Calculations with CHGNet 0.3.0 in the chgnet package gave density and volume per atom for 7 crystals of space group R3m that contain oxygen, as tabulated below. Mean atomic mass is taken from the formula and is not an output of the calculations.

```
crystal,density (g/cm³),volume per atom (Å³),mean atomic mass (u)
LiMnO2,3.94,9.9,23.47
ZnAlGaO4,5.02,10.7,32.30
GaInCuO4,6.17,12.0,44.58
Fe3AsO7,4.19,12.8,32.22
KNbO3,4.36,13.7,36.00
ZnCdO2,5.94,14.7,52.45
CaBi2O4,7.03,17.6,74.58
```

Volume per atom is largest for CaBi2O4 (17.6 Å³) and smallest for LiMnO2 (9.9 Å³). In most pairs of crystals, the one with the larger volume per atom also has the higher mean atomic mass. Fe3AsO7 and ZnAlGaO4 run against this tendency. Fe3AsO7 has the larger volume per atom, 12.8 Å³ against 10.7 Å³, yet its mean atomic mass is lower: 32.22 u against 32.30 u.